For 8 crystals of space group Fm-3m the table gives mean nearest-neighbour distance and band gap. The numbers were calculated with vdW-DF2, run in SIESTA.

| crystal | mean nearest-neighbour distance (Å) | band gap (eV) |
|---|---|---|
| Li3Ag | 2.793 | 0.0 |
| Li3Zn | 2.744 | 0.0 |
| Li3Au | 2.742 | 0.0 |
| Rb2PtCl6 | 2.690 | 1.4 |
| LiInTl2F6 | 2.339 | 3.9 |
| BaSrHf2O6 | 2.293 | 3.6 |
| RbKZn2F6 | 2.278 | 4.0 |
| RbKMg2F6 | 2.236 | 6.7 |

A larger band gap usually comes with a smaller mean nearest-neighbour distance here, with some exceptions. The trend fails for LiInTl2F6 and BaSrHf2O6. LiInTl2F6 leads in band gap, 3.9 eV to 3.6 eV, and yet its mean nearest-neighbour distance of 2.339 Å is larger than the 2.293 Å of BaSrHf2O6. Split the table: the 3 crystals that contain fluorine average 4.9 eV in band gap, the remaining ones 1.0 eV.